Maximum zone-centre phonon frequency without LO shift, formation energy and minimum optical phonon frequency across a set of crystals that contain sodium

The table summarizes PBE results from VASP 6.6.1 for the maximum zone-centre phonon frequency without LO shift, formation energy and minimum optical phonon frequency of 14 crystals that contain sodium.

```
crystal,"max. phonon at Γ, no LO shift (cm⁻¹)",formation energy (eV/atom),min. optical phonon at Γ (cm⁻¹)
NaBi (P4/mmm),154.09,-0.3068,98.3
Na2InSn (P6_3/mmc),162.09,-0.1373,-45.2
NaYInAg (P4mm),164.21,-0.2041,74.9
Na2Se (antifluorite),178.69,-1.0700,154.6
Na2Au3 (Immm),184.96,-0.3356,40.2
NaLaPI (P4/mmm),196.04,-1.2412,-66.6
Na2LiSn (P6_3/mmc),285.90,-0.1744,48.2
Na2AuP (Cmcm),331.02,-0.4919,29.9
Na4VSbAs4 (I222),331.23,-0.3381,52.3
NaLuO2 (I4_1/amd),431.68,-2.8824,82.3
Na2NiO2 (Cmc2_1),566.51,-1.2026,27.7
Na3BiO4 (I-42m),599.31,-1.3037,135.2
NaYZnN2 (I4mm),775.35,-0.5629,116.3
K3NaCr2O8 (P-3m1),958.81,-2.0331,28.9
```

The highest formation energy in the table belongs to Na2InSn (−0.1373 eV/atom), and the lowest to NaLuO2 (−2.8824 eV/atom). There is a general trend for the maximum zone-centre phonon frequency without LO shift to be lower where the formation energy is higher. Not every crystal follows this pattern. Compare Na2LiSn and Na2Se, whose formation energy values are −0.1744 eV/atom and −1.0700 eV/atom, respectively. Although the formation energy of Na2LiSn is higher, its maximum zone-centre phonon frequency without LO shift (285.90 cm⁻¹) is higher than that of Na2Se (178.69 cm⁻¹). We see a further exception when comparing Na4VSbAs4 with NaLaPI. The formation energy is higher for Na4VSbAs4 than for NaLaPI (−0.3381 eV/atom and −1.2412 eV/atom), whereas the maximum zone-centre phonon frequency without LO shift of Na4VSbAs4, 331.23 cm⁻¹, is higher than the 196.04 cm⁻¹ of NaLaPI. Splitting the table helps here: the 4 crystals that contain oxygen average −1.8555 eV/atom in formation energy, the remaining ones −0.4862 eV/atom. The phonon frequencies below follow the usual convention, with imaginary frequencies written as negative numbers. A structure with such a value is not stable in the form shown.